Here we compare 11 crystals that contain lithium by their mean nearest-neighbour distance and band gap. Every value comes from an MS2 calculation in GPAW.

| crystal | structure | mean nearest-neighbour distance (Å) | band gap (eV) |
|---|---|---|---|
| LiMg2Au | Heusler | 2.827 | 0.0 |
| LiBr | wurtzite | 2.526 | 5.7 |
| LiZrAlPd | F-43m | 2.739 | 0.8 |
| Li2O | antifluorite | 2.000 | 5.3 |
| LiAl | Fd-3m | 2.739 | 0.0 |
| LiMgAs | half-Heusler | 2.666 | 1.6 |
| LiRhO2 | R-3m | 2.099 | 2.1 |
| Li2S | antifluorite | 2.457 | 3.9 |
| LiGa2Ru | Heusler | 2.595 | 0.0 |
| LiHg | CsCl type | 2.828 | 0.0 |
| LiMg | CsCl type | 2.959 | 0.0 |

Sort the crystals by band gap, and their mean nearest-neighbour distances mostly run the other way. Compare LiZrAlPd with LiGa2Ru. The band gap is larger for LiZrAlPd, 0.8 eV against 0.0 eV, and still the mean nearest-neighbour distance of LiZrAlPd is larger: 2.739 Å against 2.595 Å.